Crystals of three elements, density and minimum direct gap

Here you find 10 crystals of three elements, each with its density and minimum direct gap. These numbers come from B1WC calculations run in VASP.

| crystal | density (g/cm³) | minimum direct gap (eV) |
|---|---|---|
| MgTiN2 (R-3m) | 4.35 | 2.6 |
| ZrZnN2 (P3m1) | 6.37 | 3.9 |
| HgCdTe2 (P3m1) | 6.94 | 0.7 |
| MgHfN2 (R-3m) | 8.75 | 3.5 |
| MgHgTe2 (P3m1) | 5.93 | 1.1 |
| HfZnN2 (P3m1) | 9.59 | 3.9 |
| TiZnN2 (P3m1) | 5.66 | 2.5 |
| MgTiO3 (R-3) | 3.98 | 5.2 |
| AlAgO2 (R-3m) | 6.42 | 4.2 |
| HgZnTe2 (P3m1) | 7.01 | 0.9 |

Knowing the minimum direct gap of a crystal here does not tell you much about its density. Of all crystals here, MgTiO3 comes out with the lowest density, 3.98 g/cm³. At the other end is HfZnN2, with 9.59 g/cm³. The mean density is 4.66 g/cm³ for the 3 crystals that contain titanium and 7.29 g/cm³ for all others.